## Surface energy and mean nearest-neighbour distance of films with (100) faces that contain oxygen

This table covers surface energy and mean nearest-neighbour distance for 9 films with (100) faces that contain oxygen. The numbers come from calculations. They were run in SevenNet with SevenNet-l3i5.

```
crystal         crystal structure    film  surface energy (J/m²)  mean nearest-neighbour distance (Å)
MgZnO2(100)                  Cmmm   7.8 Å                  2.547                                1.939
Sr2HfRuO6(100)               I4/m  11.4 Å                  1.085                                2.093
MgTaNbO6(100)             P-42_1m   9.5 Å                  0.870                                1.933
VMnO4(100)                   Cmmm  12.7 Å                  0.862                                1.867
KLaTi2O6(100)               I-42m   8.3 Å                  0.796                                2.014
HfSiO4(100)                P4/nbm   7.5 Å                  0.765                                1.754
TaNbO5(100)                Pmn2_1   3.9 Å                  0.548                                1.864
Ga2O3(100)                   C2/m  11.9 Å                  0.436                                1.886
ZrTiO4(100)                Pmn2_1   3.9 Å                  0.382                                1.853
```

The top value of the mean nearest-neighbour distance belongs to Sr2HfRuO6(100): 2.093 Å. The bottom value belongs to HfSiO4(100): 1.754 Å. There is a trend here. Where the surface energy is higher, the mean nearest-neighbour distance is mostly larger as well. MgTaNbO6(100) and KLaTi2O6(100) break this trend. MgTaNbO6(100) has the higher surface energy of the two, 0.870 J/m² against 0.796 J/m². Yet its mean nearest-neighbour distance is smaller: 1.933 Å against 2.014 Å.